Table: surface energy, mean nearest-neighbour distance and density of states near the Fermi level, films with (110) faces

Below are 9 films with (110) faces with their surface energy, mean nearest-neighbour distance and density of states near the Fermi level. All values were calculated in VASP 6.6.1 at the PBEsol level.

```
crystal        crystal structure    film  surface energy (J/m²)  mean nearest-neighbour distance (Å)  DOS within 0.2 eV of the Fermi level (states/eV per atom)
ZrTaC2(110)               P4/mmm   6.8 Å                  1.674                                2.217                                                      0.284
MnNiSb(110)         half-Heusler   6.2 Å                  1.441                                2.471                                                      0.394
NbC(110)               rock salt  12.6 Å                  3.395                                2.169                                                      0.444
AuSn(110)              CsCl type   9.9 Å                  0.491                                2.938                                                      0.446
TiAlNiRu(110)               P4mm   6.4 Å                  2.143                                2.491                                                      0.484
Al2NiRu(110)              P4/mmm   6.3 Å                  2.187                                2.491                                                      0.494
LiMg(110)              CsCl type   9.7 Å                  0.708                                2.953                                                      0.504
NiRuGe2(110)              P4/mmm   6.4 Å                  1.006                                2.504                                                      0.628
Fe(110)                      bcc   7.9 Å                  2.880                                2.397                                                      1.222
```

Range of surface energy: from 0.491 J/m² for AuSn(110) up to 3.395 J/m² for NbC(110). On the whole, crystals with a larger mean nearest-neighbour distance have a lower surface energy, though not without exception. The trend fails for Al2NiRu(110) and ZrTaC2(110). Although the mean nearest-neighbour distance of Al2NiRu(110) is larger (2.491 Å, against 2.217 Å), its surface energy is higher, at 2.187 J/m² against 1.674 J/m². Although Al2NiRu(110) and NiRuGe2(110) are close in mean nearest-neighbour distance, at 2.491 Å and 2.504 Å, their surface energies of 2.187 J/m² and 1.006 J/m² are well apart.